### Calculated distance to the site's neighbours, substitution energy and change in volume per atom of sulfur-doped crystals

The table below lists the distance to the site's neighbours, substitution energy and change in volume per atom of 16 sulfur-doped crystals. All values were calculated with MACE-MPA-0+D3(BJ) in MACE.

```
crystal	crystal structure	defect	mean distance to neighbours (Å)	substitution energy (eV)	change in volume (%)
Al2AsP	R3m	S-doped, cell of 28 atoms	2.43	-1.190	-1.5
WMoSe4	Pmma	S-doped, cell of 24 atoms	2.42	-0.384	-0.7
Si2N2O	Cmc2_1	S-doped, cell of 30 atoms	2.15	3.279	2.4
Cd8Te3Se5	Cm	S-doped, cell of 32 atoms	2.60	-0.120	-0.9
MgZn2O3	Pmm2	S-doped, cell of 48 atoms	2.30	2.701	2.0
Sc5AlN6	P2/m	S-doped, cell of 24 atoms	2.38	1.312	4.1
MgSe2O5	Pbcn	S-doped, cell of 32 atoms	1.57	-1.011	-0.8
AlN	wurtzite	S-doped, cell of 48 atoms	2.23	2.381	3.4
Al2GaN3	I4/mmm	S-doped, cell of 30 atoms	2.26	2.788	5.2
AlGa2SbP2	P3m1	S-doped, cell of 24 atoms	2.48	-0.440	0.3
SnSe2	CdI2 type	S-doped, cell of 27 atoms	2.60	-0.178	-0.9
SiGe5N8	Pm	S-doped, cell of 28 atoms	2.19	1.729	3.9
Zr3GeO8	I-42m	S-doped, cell of 24 atoms	2.47	4.124	5.4
Cs3RbI2Br2	R-3m	S-doped, cell of 32 atoms	3.45	2.138	-0.1
YSc2N3	P2/m	S-doped, cell of 24 atoms	2.47	-0.038	3.4
YScAlN3	P3m1	S-doped, cell of 24 atoms	2.46	0.961	4.1
```

At 5.4 %, the change in volume per atom of S-doped Zr3GeO8 is the largest in this set, while S-doped Al2AsP has the smallest change in volume per atom, -1.5 %. As a general tendency, the substitution energy and the change in volume per atom rise together: crystals whose substitution energy is higher usually have a larger change in volume per atom. This does not hold for S-doped MgZn2O3 and S-doped YScAlN3. Although S-doped MgZn2O3 has the higher substitution energy of the two (2.701 eV against 0.961 eV), its change in volume per atom is smaller, at 2.0 % against 4.1 %. Another case that does not follow the tendency is S-doped Si2N2O compared with S-doped Sc5AlN6. With 3.279 eV, S-doped Si2N2O has the higher substitution energy of the two, against 1.312 eV for S-doped Sc5AlN6, but its change in volume per atom of 2.4 % is smaller than the 4.1 % found for S-doped Sc5AlN6.